**Numerical experiment: surface energy and work function of films with (10-10) faces**

The table lists the surface energy and work function of 8 films with (10-10) faces, all calculated with PBE in CP2K.

\begin{tabular}{lrrrr}
\hline
crystal & crystal structure & film & surface energy (J/m²) & work function (eV) \\
\hline
WN(10-10) & wurtzite & 7.6 Å & 1.334 & 4.35 \\
Zr3CN2(10-10) & P-3m1 & 11.4 Å & 2.624 & 3.60 \\
Pt2B(10-10) & P6\_3/mmc & 5.1 Å & 1.272 & 5.73 \\
Au(10-10) & hcp & 20.2 Å & 0.761 & 5.30 \\
ZrHf(10-10) & R-3m & 4.6 Å & 1.670 & 3.85 \\
VMoAs2(10-10) & P-3m1 & 11.4 Å & 1.298 & 4.65 \\
In3Ni2(10-10) & P-3m1 & 11.5 Å & 1.149 & 4.39 \\
TaW2N3(10-10) & P-62c & 13.0 Å & 2.162 & 4.42 \\
\hline
\end{tabular}

The surface energy ranges from 0.761 J/m² for Au(10-10) to 2.624 J/m² for Zr3CN2(10-10). The surface energy and the work function broadly run against each other: crystals whose surface energy is higher mostly have a smaller work function.

A departure from this is found for VMoAs2(10-10) and In3Ni2(10-10). Although the surface energy of VMoAs2(10-10) is higher (1.298 J/m² versus 1.149 J/m²), its work function is larger (4.65 eV versus 4.39 eV). Dividing the table by whether the crystals contain nitrogen gives a mean surface energy of 2.040 J/m² for the 3 that do and 1.230 J/m² for those that do not.